Crystals that contain zinc and their birefringence, refractive index and shear modulus

Here we compare 6 crystals that contain zinc. For each, the table gives the birefringence, refractive index and shear modulus. These were calculated with PBEsol, using the unnamed plane-wave code.

\begin{tabular}{lrrrr}
\hline
crystal & structure & birefringence, extraordinary less ordinary index & long-wavelength refractive index & shear modulus (GPa) \\
\hline
HfZn2SnO6 & R3 & -0.12 & 2.20 & 43.99 \\
Zn4BeSe5 & I-4 & 0.00 & 2.67 & 32.68 \\
MgZnF4 & I4\_1md & 0.02 & 1.52 & 42.39 \\
MgTiZnSnO6 & R3 & -0.22 & 2.21 & 60.82 \\
K2MgZnF6 & Fm-3m & 0.00 & 1.50 & 40.49 \\
Zr2TiZn3N6 & P31m & -0.38 & 3.12 & 80.36 \\
\hline
\end{tabular}

The shear modulus and the birefringence tend to move in opposite directions. A higher shear modulus mostly comes with a lower birefringence. An exception appears with MgZnF4 and Zn4BeSe5. Of the two, MgZnF4 has the higher shear modulus: 42.39 GPa versus 32.68 GPa. Its birefringence, however, is higher: 0.02 versus 0.00. Of all crystals in the table, Zr2TiZn3N6 has the highest shear modulus, at 80.36 GPa. The lowest shear modulus belongs to Zn4BeSe5, at 32.68 GPa.

These results do not tell us which crystals can be made. Some of the crystals exist only on paper.